Formation energy and band gap of crystals that contain magnesium

For 9 crystals that contain magnesium we calculated the formation energy and band gap with LDA in GPAW, and the table collects those values. Keep in mind that the mean atomic mass comes from the formula, not from the calculations.

| crystal | structure | formation energy (eV/atom) | mean atomic mass (u) | band gap (eV) |
|---|---|---|---|---|
| MgZnO2 | Fd-3m | -2.33 | 30.42 | 2.9 |
| MgAg2 | cubic Laves | -0.11 | 80.02 | 0.0 |
| Mg2CuAg3 | R-3m | -0.11 | 72.63 | 0.0 |
| MgZn2O3 | C2/m | -2.09 | 33.84 | 1.6 |
| Mg2Ni | I4/mcm | -0.17 | 35.77 | 0.0 |
| Na2Mg3Te4 | P-43m | -0.79 | 69.92 | 2.1 |
| MgCu2 | cubic Laves | -0.15 | 50.47 | 0.0 |
| Mg3ZnCd4S8 | Pm | -1.02 | 52.78 | 1.7 |
| Mg3Cd5S8 | Pm | -1.00 | 55.72 | 1.6 |

There's a tendency here in the other direction. Where the band gap is larger, the formation energy is usually lower. Against the trend, Na2Mg3Te4 has a larger band gap than MgZn2O3, 2.1 eV against 1.6 eV, and a formation energy that is higher, -0.79 eV/atom against -2.09 eV/atom. Take the 3 crystals that contain zinc. Their mean formation energy is -1.81 eV/atom. For the remaining crystals it's -0.39 eV/atom.